## Calculated densities of states near the Fermi level of crystals that contain lead

The values in this table are calculated densities of states near the Fermi level for 11 crystals that contain lead, obtained with r2SCAN as implemented in the unnamed code. The crystal structures were relaxed beforehand with PBE. Unlike the other columns, the mean atomic mass follows directly from each formula.

| crystal | DOS within 0.2 eV of the Fermi level (states/eV per atom) | mean atomic mass (u) |
|---|---|---|
| Zr2Pb2I3N3 (Pmm2) | 0.376 | 102 |
| SiGe2Pb (Pmn2_1) | 0.090 | 95 |
| Pt5SnPb (P4/mmm) | 0.263 | 186 |
| ZnPb (CsCl type) | 0.458 | 136 |
| Na2Au2GePb (Cm) | 0.269 | 120 |
| Ge2SnPb3C2 (P3m1) | 0.216 | 114 |
| NiPb3P4 (I-42m) | 0.254 | 101 |
| SiGe2Pb (Cm) | 0.068 | 95 |
| La3Ga2TlPb3 (P3) | 0.616 | 154 |
| TiSnPb3C3 (P3m1) | 0.390 | 103 |
| RuSnPb2O6 (P4/mmm) | 0.216 | 73 |

At 0.616 states/eV per atom, the density of states near the Fermi level of La3Ga2TlPb3 is the highest in the table. The lowest is that of SiGe2Pb (Cm), at 0.068 states/eV per atom. Across the table, the mean atomic mass tends to be higher in crystals whose density of states near the Fermi level is higher. Compare TiSnPb3C3 and Pt5SnPb: the density of states near the Fermi level is 0.390 states/eV per atom for TiSnPb3C3 and 0.263 states/eV per atom for Pt5SnPb, while the mean atomic mass is 103 u and 186 u. So the crystal with the higher density of states near the Fermi level here has the lower mean atomic mass. Splitting the table gives a mean density of states near the Fermi level of 0.161 states/eV per atom for the 4 crystals that contain germanium and 0.368 states/eV per atom for all others.